The following table reports calculated density and volume per atom for 8 crystals of space group R-3m, obtained with PET-MAD-S 1.6 in UPET 0.3.1. The mean atomic mass listed in the table is not a calculated quantity but follows directly from the chemical formula.

| crystal | density (g/cm³) | volume per atom (Å³) | mean atomic mass (u) |
|---|---|---|---|
| LiHg | 8.80 | 19.591 | 103.8 |
| NaPb | 6.62 | 28.878 | 115.1 |
| CaC2 | 2.06 | 17.249 | 21.4 |
| K4ZnP2 | 1.98 | 34.011 | 40.5 |
| ScTlSe2 | 6.45 | 26.206 | 101.8 |
| NbMn | 8.30 | 14.794 | 73.9 |
| InAuO2 | 9.66 | 14.775 | 85.9 |
| Sc4Te2Se | 4.97 | 24.510 | 73.4 |

With a density of 9.66 g/cm³, InAuO2 stands at the upper end of the range, while K4ZnP2, at 1.98 g/cm³, marks the lower end. A higher density is, for most of the crystals, accompanied by a higher mean atomic mass. This trend is not without exceptions. InAuO2 has a higher density than NaPb (9.66 g/cm³ against 6.62 g/cm³), yet its mean atomic mass is lower (85.9 u against 115.1 u). Because density is the ratio of mean atomic mass to volume per atom, NaPb can be less dense than InAuO2 while having the heavier atoms. Its atoms take up more room (28.878 Å³ compared with 14.775 Å³), and this fully explains the difference. A similar inversion also appears for NbMn relative to ScTlSe2: its density is higher (8.30 g/cm³ against 6.45 g/cm³), while its mean atomic mass of 73.9 u is lower than the value of 101.8 u obtained for ScTlSe2. The lower density of ScTlSe2 despite its heavier atoms follows from the room they occupy: the volume per atom is 26.206 Å³, against 14.794 Å³ for NbMn. As density equals the mean atomic mass divided by the volume per atom, the larger volume outweighs the larger mass.